# Films that contain titanium: electron affinity and band gap

Here you will find calculated values of the electron affinity and band gap for 10 films that contain titanium. The calculations were done with PBE in CP2K. Structural relaxation was done beforehand with PBEsol, and the values here were calculated on those structures.

| crystal | crystal structure | film | electron affinity (eV) | band gap (eV) |
|---|---|---|---|---|
| TiSiC2(11-20) | P6_3mc | 6.3 Å | 3.3 | 0.71 |
| TiAlBi2O6(11-20) | R-3 | 11.1 Å | 3.7 | 1.10 |
| HfTiO4(100) | P-42_1m | 7.1 Å | 5.0 | 2.60 |
| Ti2GeSnO8(010) | Immm | 9.8 Å | 6.5 | 0.90 |
| SrTiO3(100) | I4/mcm | 11.0 Å | 3.7 | 2.57 |
| ZrTiO4(100) | C2/m | 6.1 Å | 4.1 | 3.61 |
| TiAg4S4(100) | I-42m | 11.8 Å | 4.8 | 0.89 |
| MgTi2O5(001) | Cmcm | 10.0 Å | 3.9 | 2.21 |
| CsRbTiF6(11-20) | P3m1 | 12.1 Å | 3.2 | 4.52 |
| KLaTi2O6(100) | I-42m | 10.9 Å | 3.7 | 2.41 |

Of all crystals in the table, Ti2GeSnO8(010) has the largest electron affinity (6.5 eV) and CsRbTiF6(11-20) the smallest (3.2 eV). Comparing the band gap with the electron affinity across the table, no clear pattern appears. With a band gap of 0.90 eV for Ti2GeSnO8(010) and 0.89 eV for TiAg4S4(100), the two are close in this respect. Their electron affinity, however, differs clearly, at 6.5 eV against 4.8 eV.